**Table of density and mean nearest-neighbour distance for crystals that contain platinum**

This table collects calculated density and mean nearest-neighbour distance for 9 crystals that contain platinum, obtained with SevenNet-l3i5 in SevenNet 0.13.0.

```
crystal	density (g/cm³)	mean nearest-neighbour distance (Å)
LaPt2B2C (I4/mmm)	11.399	1.968
CoNiPt2Ir4Si8 (Cm)	10.985	2.369
PdPt3Si4 (Pmc2_1)	10.873	2.455
Zn3Pt3Ge2 (Pm)	11.858	2.563
Fe2CoNi5Pt8 (I-42m)	15.788	2.577
AlPt (CsCl type)	12.489	2.677
PtRu3 (R-3m)	14.362	2.706
Pd2Pt (I4/mmm)	14.582	2.791
AuPt (R-3m)	19.364	2.860
```

The highest density in the table belongs to AuPt (19.364 g/cm³), the lowest to PdPt3Si4 (10.873 g/cm³). As a tendency, the density grows with the mean nearest-neighbour distance across these crystals. PdPt3Si4 has a larger mean nearest-neighbour distance than LaPt2B2C (2.455 Å against 1.968 Å), yet its density is lower: 10.873 g/cm³ against 11.399 g/cm³. Another counterexample is found in PtRu3 and Fe2CoNi5Pt8. With 2.706 Å, PtRu3 has a larger mean nearest-neighbour distance than Fe2CoNi5Pt8 with 2.577 Å, while its density (14.362 g/cm³) is lower than that of Fe2CoNi5Pt8 (15.788 g/cm³). Zn3Pt3Ge2 and Fe2CoNi5Pt8 have nearly the same mean nearest-neighbour distance, 2.563 Å and 2.577 Å, but clearly different density: 11.858 g/cm³ against 15.788 g/cm³.